# Volume per atom, Fermi velocity, density and density of states near the Fermi level across elemental crystals

We calculate the volume per atom, Fermi velocity, density and density of states near the Fermi level of 11 elemental crystals with r2SCAN+D3(BJ), running VASP, and collect the results in this table.

| crystal | structure | volume per atom (Å³) | mean Fermi velocity (×10⁵ m/s) | density (g/cm³) | DOS within 0.2 eV of the Fermi level (states/eV per atom) |
|---|---|---|---|---|---|
| La | hcp | 36.6 | 3.694 | 6.30 | 1.81 |
| Ca | fcc | 42.4 | 4.624 | 1.57 | 1.18 |
| Sb | fcc | 26.5 | 14.517 | 7.62 | 0.67 |
| Bi | Pm-3m | 33.9 | 17.895 | 10.25 | 0.52 |
| I | I4/mmm | 38.5 | 12.861 | 5.48 | 0.48 |
| Se | Pm-3m | 21.9 | 16.791 | 6.00 | 0.46 |
| Br | I4/mmm | 28.5 | 13.038 | 4.66 | 0.42 |
| Si | Pm-3m | 15.8 | 13.639 | 2.96 | 0.39 |
| Al | fcc | 15.6 | 15.283 | 2.88 | 0.35 |
| Ag | bcc | 17.0 | 14.437 | 10.53 | 0.27 |
| Ag | P6_3/mmc | 16.9 | 14.341 | 10.58 | 0.26 |

Crystals with a larger volume per atom mostly have a higher density of states near the Fermi level as well. I breaks the pattern relative to Sb. Its volume per atom is larger (38.5 Å³ against 26.5 Å³), while its density of states near the Fermi level is lower (0.48 states/eV per atom against 0.67 states/eV per atom). The volume per atom of Ag (bcc) (17.0 Å³) is larger than that of Si (15.8 Å³), and still the density of states near the Fermi level of Ag (bcc), 0.27 states/eV per atom, is lower than the 0.39 states/eV per atom of Si. This pair also runs against the tendency.